This table contains 6 sheets that contain tellurium. Their band gap, ionisation energy and electron affinity were computed in VASP with rev-vdW-DF2. The structures used here had been relaxed beforehand with PBE+D3(BJ).

| crystal | form | band gap (eV) | ionisation energy (eV) | electron affinity (eV) |
|---|---|---|---|---|
| CuTe2Cl | 3 layers | 0.59 | 5.2 | 4.65 |
| Bi2Te2Se | 3 layers | 0.36 | 5.2 | 4.85 |
| Bi2Te3 | 3 layers | 0.45 | 5.1 | 4.65 |
| Ga5InTe6 | 2 layers | 1.12 | 5.1 | 3.96 |
| BiSbTe3 | 2 layers | 0.44 | 5.0 | 4.58 |
| WTeS | single layer | 1.33 | 5.0 | 3.67 |

Crystals with a larger band gap tend to have a smaller electron affinity. One exception is given by CuTe2Cl, whose band gap (0.59 eV) is larger than that of BiSbTe3 (0.44 eV) while its electron affinity (4.65 eV) is larger than that of BiSbTe3 (4.58 eV). For the 3 entries that contain bismuth, the mean band gap comes to 0.42 eV. The other entries give a mean of 1.01 eV. The smallest band gap was calculated for Bi2Te2Se and the largest for WTeS, with values of 0.36 eV and 1.33 eV respectively.